For this part of the work we calculated the volumes per atom of 8 crystals that contain germanium, using r2SCAN as implemented in GPAW 26.7.0, and the results are collected in the table below. The mean atomic mass in the table is not a result of the calculations but follows directly from the formula.

```
crystal       structure  volume per atom (Å³)  mean atomic mass (u)
SiGe2SnO8          C2/m                   9.6                 35.00
MgGe2SnN4            Cm                  13.4                 43.04
Si5Ge4PbC2           Cm                  18.7                 55.18
W4Si5Ge3             Cm                  14.1                 91.14
GeSnO4             Pnc2                  10.5                 42.56
HfNiGe2          Pmn2_1                  16.1                 95.61
Ta2Mo2Si5Ge3       Amm2                  14.6                 76.01
GeO2           P6_3/mmc                  21.1                 34.88
```

As far as this table shows, the volume per atom and the mean atomic mass vary independently of each other. The 3 crystals that contain tin have a mean volume per atom of 11.2 Å³, against 16.9 Å³ for the remaining ones. Of all the entries, GeO2 shows the largest volume per atom, namely 21.1 Å³, and SiGe2SnO8 the smallest, namely 9.6 Å³.